Calculated band gap and formation energy of crystals of space group Pmm2 that contain sulfur

Here we compare 15 crystals of space group Pmm2 that contain sulfur in terms of their band gap and formation energy. The values were computed with PBE, using GPAW 26.7.0. Whether every crystal listed here can be made is not something these calculations can answer, and some are known only on paper.

```
crystal       band gap (eV)  formation energy (eV/atom)
Pb8Te3Se3S2           0.543                      -0.461
Pb4Te2SeS             0.435                      -0.452
Cd4TeS3               0.409                      -0.587
Ge8Te3Se3S2           0.317                      -0.140
HfSnPb2S6             0.215                      -0.670
Ge4Te2SeS             0.188                      -0.133
GePbSeS               0.000                      -0.348
PdPtS2                0.000                      -0.396
Ta3VS10               0.000                      -0.554
Hg2Sn2TeSeS2          0.000                      -0.218
Sn2Pb2TeSeS2          0.000                      -0.409
Sn4Te2SeS             0.000                      -0.323
Cd8Te3Se3S2           0.000                      -0.392
ZrMoS2                0.000                      -0.978
GeSnSeS               0.000                      -0.299
```

No clear connection between the formation energy and the band gap emerges from these data. A useful split is between the 10 crystals that contain selenium and the others. The mean formation energy is -0.318 eV/atom for the former and -0.637 eV/atom for the latter.

A clear group trend appears in Ge4Te2SeS -0.133 eV/atom, Sn4Te2SeS -0.323 eV/atom, Pb4Te2SeS -0.452 eV/atom, where the formation energy decreases step by step as one element moves down its group. The formation energy is highest for Ge4Te2SeS (-0.133 eV/atom) and lowest for ZrMoS2 (-0.978 eV/atom).